The transverse speed of sound, shear modulus and elastic constant C33 given here for 18 crystals of space group R-3m that contain silicon come from PET-OMat-S calculations in UPET.

| crystal | transverse speed of sound (km/s) | shear modulus (GPa) | C33 (GPa) |
|---|---|---|---|
| SiGe4 | 3.19 | 46.5 | 138 |
| Hf2SiC | 2.54 | 67.7 | 259 |
| LaPt2Si | 1.67 | 31.5 | 153 |
| SiC5N8 | 6.70 | 153.7 | 341 |
| InFe6Si | 2.48 | 49.7 | 260 |
| SiGe5N8 | 5.43 | 177.7 | 549 |
| TiTaSi2 | 2.24 | 35.4 | 142 |
| Cr6GaSi | 3.75 | 95.7 | 301 |
| CoRu3Si8 | 2.59 | 37.3 | 235 |
| Hf3Si3N8 | 4.12 | 134.3 | 471 |
| TiMoSi2 | 2.58 | 34.6 | 168 |
| Co4RuSi10 | 3.53 | 64.1 | 253 |
| Ta2Nb2WSi5 | 2.38 | 48.5 | 179 |
| TiWSi2 | 2.49 | 45.8 | 170 |
| NiRu3Si8 | 2.28 | 28.4 | 239 |
| ZrNiSi4 | 3.71 | 63.0 | 259 |
| SiC | 8.00 | 194.8 | 692 |
| CdFe6Si | 2.29 | 42.1 | 166 |

Where the transverse speed of sound is higher, the shear modulus is mostly higher as well. Against this, CoRu3Si8 has a higher transverse speed of sound than InFe6Si (2.59 km/s against 2.48 km/s) but a lower shear modulus (37.3 GPa against 49.7 GPa). Of the crystals, 3 contain nitrogen. Their mean shear modulus is 155.2 GPa, against 59.0 GPa for the rest. The highest shear modulus belongs to SiC (194.8 GPa), the lowest shear modulus to NiRu3Si8 (28.4 GPa).